## The effective electron mass and minimum direct gap of crystals of three elements

We look at the effective electron mass and minimum direct gap of 8 crystals of three elements. The numbers are calculated, not measured. The method is rSCAN, and the program is VASP. These calculations use structures that were relaxed with r2SCAN+D3(BJ).

| crystal | electron mass (mₑ) | minimum direct gap (eV) |
|---|---|---|
| Bi6Te7Se2 (C2/m) | 0.1 | 0.73 |
| NbCl3O (P4_2/mnm) | 1.1 | 2.75 |
| Hf2TiS6 (C2/m) | 0.7 | 0.79 |
| MgSn5O6 (Pm) | 0.5 | 2.12 |
| Hf3Se5S (R3) | 0.5 | 1.56 |
| Sb4Se3S3 (P2_1/m) | 0.3 | 1.18 |
| Sb6Te7Se2 (C2/m) | 0.1 | 0.33 |
| Hf2SnS6 (C2/m) | 0.6 | 1.70 |

Consider the 4 crystals that contain selenium. Their effective electron mass averages 0.2 mₑ. For all other crystals, the average is 0.7 mₑ. Crystals with a larger minimum direct gap mostly have a larger effective electron mass as well. This is a tendency, not a strict rule. An exception appears with MgSn5O6 and Hf2TiS6. Of the two, MgSn5O6 has the larger minimum direct gap: 2.12 eV versus 0.79 eV. Its effective electron mass, however, is smaller: 0.5 mₑ versus 0.7 mₑ.